Each row gives the calculated lattice parameter a and Fermi velocity for one of 7 crystals of space group P-6m2 that contain nitrogen. The calculations used RPBE, run in VASP 6.6.1.

```
crystal	a (Å)	mean Fermi velocity (×10⁵ m/s)
AlGaSbN	4.175	2.918
ZrHfN2	3.189	5.609
HfNbN2	3.076	4.371
HfMoN2	3.019	2.669
NbMoN2	2.977	3.620
TaMoN2	2.970	3.198
VMoN2	2.872	3.458
```

The lattice parameter a and the Fermi velocity show no evident connection here. Crystals that contain molybdenum, 4 in number, show a mean lattice parameter a of 2.960 Å, while the others show 3.480 Å. Along VMoN2 2.872 Å, NbMoN2 2.977 Å, TaMoN2 2.970 Å, where a single element is replaced by the one below it in the same group, the lattice parameter a follows no single direction.